Calculated formation energy and volume per atom for crystals that contain platinum

Here we look at 12 crystals that contain platinum. Their formation energy and volume per atom were calculated with PBEsol in the unnamed plane-wave code and are given in the table.

| crystal | structure | formation energy (eV/atom) | volume per atom (Å³) |
|---|---|---|---|
| Nb3AgPtW3 | Pmmm | 0.0880 | 16.3 |
| ThAlPt2 | Cmcm | -1.0132 | 19.7 |
| Pt2SiGe | P2_1/m | -0.6238 | 15.6 |
| Al6Cu5Pt | Pmmm | -0.3232 | 13.2 |
| SrCaLiPt | Cm | -0.4522 | 29.1 |
| Al2NiPt5 | I4/mmm | -0.6739 | 14.0 |
| VPdPt | Fddd | -0.4612 | 14.0 |
| Ta8Ni3Pt | Ibam | -0.3036 | 15.7 |
| La2AuPt3SiSn3 | P1 | -0.8141 | 21.8 |
| PtW | R-3m | -0.0706 | 15.2 |
| ZrPtSi | Pnma | -1.2414 | 16.1 |
| Ga3Pt2 | P-3m1 | -0.6091 | 16.3 |

- The largest volume per atom belongs to SrCaLiPt (29.1 Å³). The smallest volume per atom belongs to Al6Cu5Pt (13.2 Å³).
- We see no clear link between the volume per atom and the formation energy among these crystals.
- A similar volume per atom does not mean a similar formation energy: Nb3AgPtW3 has 16.3 Å³ and ZrPtSi has 16.1 Å³, but their formation energies are 0.0880 eV/atom and -1.2414 eV/atom.